The table below lists minimum direct gap and mean nearest-neighbour distance for 11 crystals that contain oxygen. All values were calculated with RPBE in VASP.

| crystal | structure | minimum direct gap (eV) | mean nearest-neighbour distance (Å) |
|---|---|---|---|
| LuScAl2O6 | I-42m | 3.1 | 1.95 |
| TiO2 | P4_2/mnm | 1.8 | 1.97 |
| LuTaO4 | C2/c | 4.3 | 1.97 |
| AlBiO3 | P6_3/mmc | 1.7 | 1.99 |
| ScAl2BiO6 | I-42m | 2.6 | 2.00 |
| YAlO3 | R-3 | 4.9 | 2.00 |
| MgO | wurtzite | 3.4 | 2.01 |
| LaAl2BiO6 | R32 | 2.7 | 2.04 |
| ZrHfO4 | P-4m2 | 4.3 | 2.07 |
| BaZrO3 | cubic perovskite | 3.4 | 2.31 |
| Sc2TeO2 | I4/mmm | 1.6 | 2.37 |

There is no clear link between minimum direct gap and mean nearest-neighbour distance among these crystals. The minimum direct gap ranges from 1.6 eV for Sc2TeO2 to 4.9 eV for YAlO3.